The following table reports calculated volume per atom and density for 8 crystals of three elements, obtained with PBEsol in Quantum ESPRESSO. The mean atomic mass listed in the table is not a calculated quantity but follows directly from the chemical formula.

```
crystal	structure	mean atomic mass (u)	volume per atom (Å³)	density (g/cm³)
HfTiO4	P4/nbm	48.39	10.293	7.807
TaAlS4	I4_1md	56.03	19.449	4.784
LaAlO3	C2/m	42.78	14.097	5.039
Y2PS	P4/mmm	60.21	21.135	4.731
FeNi2Pt	Pmma	92.08	11.959	12.786
CdSnO3	C2/m	55.82	13.616	6.808
TiPtSi4	R-3m	59.21	15.737	6.248
Sc3Rh2Ru	P-3m1	73.63	16.018	7.633
```

- A higher density is, for most of the crystals, accompanied by a smaller volume per atom.
- For Sc3Rh2Ru and LaAlO3 the trend is reversed: Sc3Rh2Ru has the higher density of the two (7.633 g/cm³ against 5.039 g/cm³), while its volume per atom is larger (16.018 Å³ against 14.097 Å³).
- Sc3Rh2Ru has the larger volume per atom, yet it is denser than LaAlO3. The reason is the mean atomic mass, 73.63 u for Sc3Rh2Ru and 42.78 u for LaAlO3, which rises by more than the volume does, and density is simply this mass divided by the volume per atom.
- The density ranges from 4.731 g/cm³ for Y2PS to 12.786 g/cm³ for FeNi2Pt.